**Point defects in crystals that contain boron: change in volume per atom and distance to the site's neighbours**

The table lists change in volume per atom and distance to the site's neighbours for 14 point defects in crystals that contain boron, calculated with PET-MAD-S 1.6 in UPET.

```
crystal	crystal structure	defect	change in volume (%)	mean distance to neighbours (Å)
SrB6	Pm-3m	Ba-doped, cell of 56 atoms	0.8	3.1026
AgBF5	P4/n	10% O	-1.5	1.9477
LaNiBN	P4/nmm	12.5% S	3.7	2.0255
B4SbAs3	Cm	16.7% Si	-0.5	2.0485
Mo5SiB2	I4/mcm	C-doped, cell of 32 atoms	-0.4	2.3344
TaB2	P6/mmm	12.5% P, +0.75% biaxial strain in the (0001) plane	4.9	1.9134
OsB2	Pmmn	12.5% C	-1.2	1.8155
B2PN	P3m1	Si-doped, cell of 48 atoms	0.0	1.9227
AlBN2	P3m1	Zn-doped, −1% biaxial strain in the (0001) plane, cell of 36 atoms	1.1	1.9650
ThCr2B6	Immm	8.33% F	4.3	2.0620
GaBAsP	R3m	Zn-doped, −1.2% biaxial strain in the (0001) plane, cell of 28 atoms	0.1	2.2810
CaB6	Pm-3m	Na-doped, cell of 28 atoms	-0.2	3.0329
B3PN2	Cm	Si-doped, cell of 36 atoms	6.1	1.6902
GaBP2	P-4m2	12.5% Cd	1.2	2.4178
```

Change in volume per atom and distance to the site's neighbours show no clear relation in this table. Of the crystals listed, Si-doped B3PN2 has the largest change in volume per atom and AgBF5 with 10% O the smallest.